## Crystals that contain carbon: band gap, volume per atom and density

We calculated band gap, volume per atom and density for 6 crystals that contain carbon with r2SCAN+rVV10, using the unnamed code, and put the results in the table below.

```
crystal	band gap (eV)	volume per atom (Å³)	density (g/cm³)
Ta2CN (Cmc2_1)	0.0	11.03	14.60
ScAl3C3 (P6_3/mmc)	0.3	11.54	3.33
ScGa3C3 (P6_3/mmc)	0.6	11.99	5.74
ScIn3C3 (P6_3/mmc)	0.6	15.32	6.59
ScTl3C3 (P6_3/mmc)	0.0	16.79	9.81
Se2C (R-3c)	2.3	28.82	3.26
```

Look at ScAl3C3 0.3 eV, ScGa3C3 0.6 eV, ScIn3C3 0.6 eV, ScTl3C3 0.0 eV. One element moves down the group, and band gap doesn't move in a single direction. Band gap and density mostly pull in opposite directions in this table. ScIn3C3 and ScAl3C3 don't follow the trend. The band gap of ScIn3C3 is 0.6 eV, that of ScAl3C3 0.3 eV, yet ScIn3C3 has the higher density: 6.59 g/cm³ against 3.33 g/cm³.